Computed surface energy and minimum direct gap of selected films that contain selenium

The table lists the surface energy and minimum direct gap of 15 films that contain selenium, calculated with LDA in SIESTA.

```
crystal	crystal structure	film	surface energy (J/m²)	minimum direct gap (eV)
Bi2SeO2(101)	I4/mmm	7.4 Å	0.71	1.698
ZnHg2Te2Se(100)	Imm2	4.4 Å	0.33	1.592
Cd2TeSe(11-20)	P3m1	6.7 Å	0.38	1.815
NaAlSeS(11-20)	R3m	12.6 Å	0.66	1.917
GeSnSe2(110)	Cmc2_1	12.5 Å	0.43	0.822
Sc2SeC(11-20)	R3m	5.6 Å	0.94	0.971
MgPbTeSe(11-20)	R3m	6.4 Å	0.70	0.444
HgSe(110)	zinc blende	17.4 Å	0.36	0.227
CdSe(110)	zinc blende	6.5 Å	0.50	1.558
CuBiSeO(100)	P4/nmm	3.9 Å	0.76	0.679
Zn2CdSe3(11-20)	P3m1	6.1 Å	0.56	1.993
Zn2TeSe(11-20)	R3m	6.2 Å	0.50	1.907
Cd2SeS(100)	Pmn2_1	6.3 Å	0.50	2.052
ZnSe(11-20)	wurtzite	4.0 Å	0.51	3.129
Zn2SeS(11-20)	P3m1	7.8 Å	0.56	2.642
```

No clear relation between minimum direct gap and surface energy is apparent in this table.